Density of states near the Fermi level, change in volume per atom and distance to the site's neighbours of tin-doped crystals

Below are 10 tin-doped crystals with their density of states near the Fermi level, change in volume per atom and distance to the site's neighbours. The values come from calculations with PBEsol, run in the unnamed code.

```
crystal  crystal structure                      defect  DOS within 0.4 eV of the Fermi level (states/eV per atom)  change in volume (%)  mean distance to neighbours (Å)
PbO2                  Pnma  Sn-doped, cell of 24 atoms                                                        0.5                -1.563                           2.1751
Pt                     fcc  Sn-doped, cell of 27 atoms                                                        1.3                 0.902                           2.7793
Al3Pt2               P-3m1  Sn-doped, cell of 45 atoms                                                        0.2                 1.022                           2.8811
Ta2GaC            P6_3/mmc  Sn-doped, cell of 32 atoms                                                        0.4                 1.227                           2.9809
Cu3AsS4              I-42m  Sn-doped, cell of 32 atoms                                                        0.3                 1.385                           2.4206
NbN              NiAs type  Sn-doped, cell of 36 atoms                                                        0.3                 1.665                           2.3589
WP2                 Cmc2_1  Sn-doped, cell of 36 atoms                                                        0.2                 1.821                           2.4031
WSi2                I4/mmm  Sn-doped, cell of 48 atoms                                                        0.3                 2.024                           2.7459
Cu                     fcc  Sn-doped, cell of 27 atoms                                                        0.3                 3.304                           2.6074
AlB2                P6/mmm  Sn-doped, cell of 24 atoms                                                        0.1                 6.009                           2.5249
```

There is no clear link between the distance to the site's neighbours and the density of states near the Fermi level here.